Crystals that contain manganese: density of states near the Fermi level and net spin moment per atom

The density of states near the Fermi level and net spin moment per atom shown here were obtained from LDA calculations in SIESTA 5.4.2 for 14 crystals that contain manganese. For the geometry, structures that had previously been relaxed with r2SCAN were used.

```
crystal              DOS within 0.2 eV of the Fermi level (states/eV per atom)  net moment per atom (μB)
Sr2MnO3 (Immm)                                                             0.2                       0.6
MnPt3 (Cu3Au type)                                                         0.9                       1.0
MnGa4 (Im-3m)                                                              0.5                       0.1
MnCoAuGe (F-43m)                                                           1.0                       1.3
MnIr (Cmmm)                                                                1.0                       1.8
MnFeCo2Ni4 (Pmm2)                                                          1.1                       1.4
Mn2N (P-31m)                                                               0.9                       1.3
Mn6AlNi (Pm-3)                                                             1.8                       1.9
MnCoRhGe (F-43m)                                                           0.4                       1.2
MnFe3 (Cu3Au type)                                                         1.7                       2.6
Mn5Al4Ga (P4/mmm)                                                          1.2                       1.0
Mn2AlCo4Ge (P4/mmm)                                                        0.4                       1.1
Mn2Ni5Pt (P4/mmm)                                                          1.2                       1.1
Sr2MnMoO6 (Fm-3m)                                                          0.3                       0.3
```

The largest net spin moment per atom in the table was found for MnFe3, at 2.6 μB, while the smallest net spin moment per atom was that of MnGa4, at 0.1 μB. I found that a larger net spin moment per atom usually went together with a higher density of states near the Fermi level. Mn2N and Mn5Al4Ga went against this. With 1.3 μB, Mn2N had a larger net spin moment per atom than Mn5Al4Ga, which had 1.0 μB. Even so, the density of states near the Fermi level of Mn2N, 0.9 states/eV per atom, was lower than that of Mn5Al4Ga, 1.2 states/eV per atom. A second departure from the tendency appeared for MnCoAuGe against Mn2Ni5Pt. The larger net spin moment per atom belonged to MnCoAuGe (1.3 μB, compared with 1.1 μB for Mn2Ni5Pt), but the density of states near the Fermi level we calculated for MnCoAuGe (1.0 states/eV per atom) is lower than that for Mn2Ni5Pt (1.2 states/eV per atom).